Films that contain oxygen: electron affinity, band gap and ionisation energy

What follows is a table of 8 films that contain oxygen. The electron affinity, band gap and ionisation energy in it were calculated at the HSE03 level with the unnamed plane-wave code. Before these calculations, the structures had been relaxed with a different method, PBEsol.

| crystal | crystal structure | film | electron affinity (eV) | band gap (eV) | ionisation energy (eV) |
|---|---|---|---|---|---|
| Li2NbBiO6(11-20) | R-3 | 10.4 Å | 6.03 | 2.0 | 8.06 |
| TiO2(110) | – | 10 Å, O at the surface | 5.72 | 2.6 | 8.36 |
| MgCdO2(10-10) | R-3m | 5.4 Å | 3.29 | 1.3 | 4.63 |
| MgZn2CuO4(110) | – | 8 Å, Mg at the surface | 2.97 | 2.8 | 5.75 |
| ZrSeO(001) | P2_13 | 8.7 Å | 2.85 | 2.1 | 4.98 |
| TaAlO4(001) | C2/m | 18.4 Å | 2.59 | 5.2 | 7.78 |
| HfO2(100) | P4_2/nmc | 5.4 Å | 1.67 | 3.7 | 5.36 |
| Sc2TiSiO7(010) | Cm | 4.3 Å | 1.51 | 4.6 | 6.15 |

There is a general tendency for the electron affinity to be smaller when the band gap is larger, but it is a tendency, not a strict rule. For Li2NbBiO6(11-20) and MgCdO2(10-10), the band gap is 2.0 eV and 1.3 eV, and the electron affinity is 6.03 eV and 3.29 eV. Here the crystal with the larger band gap has the larger electron affinity, against the tendency. The electron affinity ranges from 1.51 eV for Sc2TiSiO7(010) up to 6.03 eV for Li2NbBiO6(11-20).